### Crystals with the rock-salt structure: lattice parameter a and density

For 8 crystals with the rock-salt structure, the table gives lattice parameter a and density. Everything in it was computed with SCAN in VASP 6.6.1. The mean atomic mass column comes straight from the formula, not from the calculations.

| crystal | a (Å) | density (g/cm³) | mean atomic mass (u) |
|---|---|---|---|
| PtB | 4.477 | 15.2 | 102.95 |
| ZrS | 5.217 | 5.8 | 61.64 |
| FeO | 4.254 | 6.2 | 35.92 |
| AlCl | 6.035 | 1.9 | 31.22 |
| ScSi | 5.461 | 3.0 | 36.52 |
| CoO | 4.201 | 6.7 | 37.47 |
| InPd | 5.415 | 9.3 | 110.62 |
| BaTe | 7.077 | 5.0 | 132.47 |

Of all the crystals listed, PtB has the highest density and AlCl the lowest density: 15.2 g/cm³ and 1.9 g/cm³, respectively. Crystals with a higher density mostly have a smaller lattice parameter a, though not in every case. PtB doesn't fit that tendency. Its density is higher than that of CoO (15.2 g/cm³ against 6.7 g/cm³), yet its lattice parameter a is larger (4.477 Å against 4.201 Å).